# Table of densities of states near the Fermi level for crystals of three elements

For 14 crystals of three elements, the densities of states near the Fermi level were calculated with BLYP using Quantum ESPRESSO 7.5. The values are given below. The structures used were not relaxed with the present method but had been relaxed earlier with r2SCAN. The mean atomic mass in the table is not a result of the calculations but follows directly from the formula.

| crystal | structure | mean atomic mass (u) | DOS within 0.2 eV of the Fermi level (states/eV per atom) |
|---|---|---|---|
| Mg2Cu3O5 | Imm2 | 31.92 | 0.78 |
| TaNb4As5 | C2/m | 92.72 | 0.62 |
| TiPtSi2 | Pmmm | 74.78 | 0.56 |
| In3Ni2Pd | Cmmm | 94.71 | 0.51 |
| Ti2NbN3 | Immm | 38.44 | 0.45 |
| PdTeSe | P3m1 | 104.33 | 0.43 |
| HfTaN | P31m | 124.48 | 0.39 |
| TaNbN | P31m | 95.95 | 0.37 |
| TiW3N2 | Imm2 | 104.57 | 0.36 |
| NaTaAs2 | R-3m | 88.45 | 0.35 |
| HgPb2Te3 | Immm | 166.30 | 0.34 |
| Ta6CN2 | P312 | 125.08 | 0.30 |
| Pb2IN | R-3m | 138.83 | 0.11 |
| Pb2BrN | R-3m | 127.08 | 0.11 |

A higher mean atomic mass mostly goes together with a lower density of states near the Fermi level in this table. An exception is found for PdTeSe and NaTaAs2: PdTeSe has the higher mean atomic mass of the two (104.33 u against 88.45 u), yet its density of states near the Fermi level is higher (0.43 states/eV per atom against 0.35 states/eV per atom). Likewise, for TaNb4As5 and Ti2NbN3 the mean atomic mass is higher for TaNb4As5 (92.72 u against 38.44 u), while the density of states near the Fermi level of TaNb4As5 is higher (0.62 states/eV per atom against 0.45 states/eV per atom). Averaged over the 3 crystals that contain lead, the density of states near the Fermi level comes to 0.19 states/eV per atom, while the other crystals give a mean of 0.47 states/eV per atom.